Calculated mean nearest-neighbour distance and surface energy for films with (100) faces

The mean nearest-neighbour distance and surface energy shown here for 18 films with (100) faces come from SevenNet-0 calculations run in SevenNet 0.13.0.

| crystal | crystal structure | film | mean nearest-neighbour distance (Å) | surface energy (J/m²) |
|---|---|---|---|---|
| Cd5TeSe2S2(100) | I-4m2 | 8.6 Å | 2.5878 | 0.2 |
| SrPd2As2(100) | I4/mmm | 6.5 Å | 2.6367 | 0.5 |
| MgF2(100) | rutile | 7.0 Å | 1.9582 | 0.7 |
| AgAu3Pd2(100) | C2/m | 9.3 Å | 2.8562 | 1.0 |
| Al4CuPt(100) | I422 | 9.2 Å | 2.5240 | 1.0 |
| SiO2(100) | rutile | 12.7 Å | 1.7552 | 1.0 |
| AlCu(100) | C2/m | 4.0 Å | 2.4331 | 1.1 |
| IrO2(100) | rutile | 9.1 Å | 1.9480 | 1.1 |
| Ti2Si3Ge(100) | C2 | 8.5 Å | 2.5680 | 1.1 |
| SrFe2As2(100) | I4/mmm | 6.0 Å | 2.4663 | 1.1 |
| MgGeO3(100) | Pnma | 7.7 Å | 1.8826 | 1.2 |
| WMoSi4(100) | C2/m | 15.7 Å | 2.5814 | 1.2 |
| HfNF(100) | Pmn2_1 | 5.0 Å | 1.9701 | 1.7 |
| Zr3Ti2N5(100) | C2/m | 3.5 Å | 2.0751 | 1.7 |
| ZrHfN(100) | Cmmm | 3.7 Å | 2.2107 | 1.9 |
| FeNi3(100) | I4/mmm | 5.3 Å | 2.4678 | 2.0 |
| TaMo(100) | Cmmm | 9.6 Å | 2.7023 | 2.8 |
| Fe3C(100) | Pnma | 7.5 Å | 1.9396 | 2.9 |

There is no clear link between surface energy and mean nearest-neighbour distance among these crystals.